Calculated gap between filled and empty levels and maximum atomic spin moment of point defects in crystals that contain oxygen

The table below gives the gap between filled and empty levels and maximum atomic spin moment of 12 point defects in crystals that contain oxygen, as calculated with r2SCAN+rVV10 in the unnamed plane-wave code. Structural relaxation preceded these calculations and was carried out with PBE.

| crystal | crystal structure | defect | gap between filled and empty levels (eV) | max. spin moment of an atom (μB) |
|---|---|---|---|---|
| SrFe2P4O14 | P-1 | Mn-doped, cell of 42 atoms | 1.38 | 4.0 |
| SiO2 | C222_1 | Si vacancy, cell of 35 atoms | 1.36 | 0.8 |
| La2LuYO6 | Pm | N-doped, cell of 40 atoms | 1.24 | 0.7 |
| Ba2SrZr2SnO9 | Cmmm | N-doped, cell of 30 atoms | 1.22 | 0.6 |
| MgNiO2 | C2/m | H interstitial, cell of 25 atoms | 1.12 | 1.7 |
| MgZn2O3 | Cmc2_1 | Ni-doped, cell of 24 atoms | 0.89 | 1.6 |
| HfZnFe2O6 | R3 | Zn vacancy, cell of 39 atoms | 0.84 | 3.8 |
| SrAg4PbO4 | C2 | N-doped, cell of 30 atoms | 0.73 | 0.5 |
| CsInWMoO8 | P3m1 | Cs interstitial, cell of 37 atoms | 0.36 | 0.1 |
| HfO2 | P2_1/c | Bi-doped, cell of 24 atoms | 0.27 | 0.1 |
| Mg2SnO4 | Imma | In-doped, cell of 28 atoms | 0.00 | 0.2 |
| Na2CO3 | C2/m | Al-doped, cell of 48 atoms | 0.00 | 0.1 |

A tendency is apparent: the maximum atomic spin moment is mostly larger in those crystals where the gap between filled and empty levels is larger. The tendency does not hold for N-doped La2LuYO6 and the Zn vacancy in HfZnFe2O6. With a gap between filled and empty levels of 1.24 eV, N-doped La2LuYO6 lies above the Zn vacancy in HfZnFe2O6 at 0.84 eV, yet the maximum atomic spin moment of N-doped La2LuYO6 is smaller, with 0.7 μB against 3.8 μB. With respect to gap between filled and empty levels, Mn-doped SrFe2P4O14 and the Si vacancy in SiO2 are almost alike, at 1.38 eV and 1.36 eV. With respect to maximum atomic spin moment, they are not: 4.0 μB against 0.8 μB.